Table of band gap and surface energy for films that contain indium

The 9 films that contain indium in this table are compared by band gap and surface energy. The calculations used PBEsol and were run in GPAW.

```json
[
  {"crystal": "AlInAsP(010)", "crystal structure": "Cc", "film": "4.1 Å", "band gap (eV)": 1.8, "surface energy (J/m²)": 0.617},
  {"crystal": "Al3InAs4(010)", "crystal structure": "Cm", "film": "4.1 Å", "band gap (eV)": 1.8, "surface energy (J/m²)": 0.607},
  {"crystal": "In2TeS(110)", "crystal structure": "Pmn2_1", "film": "7.8 Å", "band gap (eV)": 0.8, "surface energy (J/m²)": 0.244},
  {"crystal": "InTlS2(11-20)", "crystal structure": "P6_3/mmc", "film": "9.6 Å", "band gap (eV)": 0.7, "surface energy (J/m²)": 0.451},
  {"crystal": "InSb(10-10)", "crystal structure": "wurtzite", "film": "11.9 Å", "band gap (eV)": 0.6, "surface energy (J/m²)": 0.389},
  {"crystal": "AlInTeC(11-20)", "crystal structure": "R3m", "film": "7.1 Å", "band gap (eV)": 0.4, "surface energy (J/m²)": 0.428},
  {"crystal": "HfIn(010)", "crystal structure": "Pnma", "film": "6.1 Å", "band gap (eV)": 0.0, "surface energy (J/m²)": 1.518},
  {"crystal": "InBP2(11-20)", "crystal structure": "P3m1", "film": "5.4 Å", "band gap (eV)": 0.0, "surface energy (J/m²)": 0.360},
  {"crystal": "In3Ag2(10-10)", "crystal structure": "P-3m1", "film": "4.1 Å", "band gap (eV)": 0.0, "surface energy (J/m²)": 0.841}
]
```

Sorted by band gap, the crystals show no systematic order in surface energy. The mean band gap is 1.3 eV for the 3 crystals that contain aluminium and 0.3 eV for all others.